### Change in volume per atom and substitution energy for a set of lanthanum-doped crystals

The change in volume per atom and substitution energy were calculated for 18 lanthanum-doped crystals. The method is PBEsol. The program is Quantum ESPRESSO.

| crystal | crystal structure | defect | change in volume (%) | substitution energy (eV) |
|---|---|---|---|---|
| BaAlSi | P-6m2 | La-doped, cell of 24 atoms | -2.631 | -0.464 |
| Ba2SiTe4 | P2_1/m | La-doped, cell of 28 atoms | -2.349 | 0.824 |
| Ba3N | P6_3/mcm | La-doped, cell of 24 atoms | -1.690 | -0.378 |
| Ba3SrNb2O9 | P-3m1 | La-doped, cell of 30 atoms | -1.197 | 0.396 |
| CaLi2 | cubic Laves | La-doped, cell of 24 atoms | -0.909 | 0.646 |
| SrPd2As2 | I4/mmm | La-doped, cell of 25 atoms | -0.390 | -0.670 |
| SrPd5 | P6/mmm | La-doped, cell of 36 atoms | -0.107 | -1.308 |
| Sr2ZrHfO6 | I4/m | La-doped, cell of 30 atoms | 0.088 | 0.800 |
| Sr3Ti2O7 | I4/mmm | La-doped, cell of 48 atoms | 0.119 | -0.893 |
| Sr2TiNbO6 | I4/m | La-doped, cell of 30 atoms | 0.214 | -0.116 |
| Sr2ZrTiO6 | I4/m | La-doped, cell of 30 atoms | 0.243 | -0.346 |
| Na3CaYSe4 | P-43m | La-doped, cell of 36 atoms | 1.414 | -0.445 |
| YNbO4 | P2_1 | La-doped, cell of 24 atoms | 1.614 | 0.637 |
| CaHF | half-Heusler | La-doped, cell of 24 atoms | 3.147 | 1.373 |
| Mg2ZrO4 | Imma | La-doped, cell of 28 atoms | 3.741 | 4.194 |
| MgZn2O3 | P3m1 | La-doped, cell of 36 atoms | 4.377 | 0.239 |
| ZrVF6 | Fm-3m | La-doped, cell of 32 atoms | 4.453 | -0.723 |
| ZrO2 | P4_2/nmc | La-doped, cell of 24 atoms | 4.850 | 2.901 |

The substitution energy is highest for La-doped Mg2ZrO4 (4.194 eV) and lowest for La-doped SrPd5 (-1.308 eV). In this table, the substitution energy does not follow the change in volume per atom in any clear way. Among the crystals, 5 contain zirconium. On average, their substitution energy is 1.365 eV. The remaining crystals average -0.012 eV. We treat neutral defects only. The energies assume exchange of atoms with the pure elements.